The following 7 crystals of space group Amm2 that contain oxygen were calculated with PET-MAD-S 1.6 in UPET 0.3.1, and the table gives their density and mean nearest-neighbour distance. Mean atomic masses in the table are derived from the formulae, not from the calculations.

| crystal | mean atomic mass (u) | density (g/cm³) | mean nearest-neighbour distance (Å) |
|---|---|---|---|
| KNbO3 | 36.0 | 4.56 | 2.06 |
| PbTiO3 | 60.6 | 7.99 | 1.97 |
| BaTi2PbO6 | 53.6 | 6.96 | 2.02 |
| RbNbO3 | 45.3 | 5.41 | 2.07 |
| NaNbO3 | 32.8 | 4.37 | 2.01 |
| TaVSb2O10 | 45.4 | 4.77 | 1.83 |
| LiNbO3 | 29.6 | 3.95 | 1.86 |

PbTiO3 has the highest density in this set (7.99 g/cm³). The lowest value is that of LiNbO3 (3.95 g/cm³). In general, the density is higher where the mean atomic mass is higher. The relation is a tendency, not a rule. A counterexample is TaVSb2O10 against RbNbO3: its mean atomic mass is higher (45.4 u against 45.3 u), but its density of 4.77 g/cm³ is lower than the 5.41 g/cm³ of RbNbO3. TaVSb2O10 has heavier atoms than RbNbO3 and is still less dense. The larger volume per atom explains this: 15.8 Å³ against 13.9 Å³, with density equal to mean atomic mass divided by volume per atom. The 4 crystals that contain niobium have a mean density of 4.57 g/cm³. For the others the mean is 6.57 g/cm³. Replacing one element by the next one down its group increases the density at every step: LiNbO3 3.95 g/cm³, NaNbO3 4.37 g/cm³, KNbO3 4.56 g/cm³, RbNbO3 5.41 g/cm³.